# A computational survey of maximum shift of a host atom, maximum atomic spin moment and gap between filled and empty levels in point defects in crystals that contain boron

We report the maximum shift of a host atom, maximum atomic spin moment and gap between filled and empty levels of 8 point defects in crystals that contain boron. All values were obtained from rev-vdW-DF2 calculations performed with VASP 6.6.1.

\begin{tabular}{lrrrrr}
\hline
crystal & crystal structure & defect & max. shift of a host atom (Å) & max. spin moment of an atom (μB) & gap between filled and empty levels (eV) \\
\hline
BPS4 & I222 & P vacancy, +2.4\% biaxial strain in the (001) plane, cell of 35 atoms & 0.462 & 0.1 & 0.24 \\
AlB3N4 & Pm & N vacancy (site 3 of 4), cell of 31 atoms & 0.690 & 0.2 & 0.20 \\
BP & P-6m2 & P vacancy (site 1 of 2), cell of 35 atoms & 0.053 & 0.1 & 0.00 \\
Al2GaBN4 & Pm & Ga vacancy, cell of 31 atoms & 0.147 & 0.4 & 0.00 \\
AlBN2 & Cm & B vacancy, cell of 31 atoms & 0.340 & 0.6 & 0.00 \\
ScB7N8 & Cm & N vacancy (site 4 of 8), cell of 47 atoms & 0.918 & 0.4 & 0.53 \\
GaBS2 & P-6m2 & B vacancy, cell of 31 atoms & 0.472 & 0.2 & 0.00 \\
BN & P-6m2 & B interstitial, −3\% biaxial strain in the (0001) plane, cell of 37 atoms & 0.791 & 0.3 & 0.72 \\
\hline
\end{tabular}

In general, the gap between filled and empty levels is larger where the maximum shift of a host atom is larger, although the relation is not strict. This tendency is not without exceptions. Although the N vacancy in AlB3N4 has the larger maximum shift of a host atom (0.690 Å against 0.462 Å for the P vacancy in BPS4), its gap between filled and empty levels of 0.20 eV is smaller than that of the P vacancy in BPS4, 0.24 eV.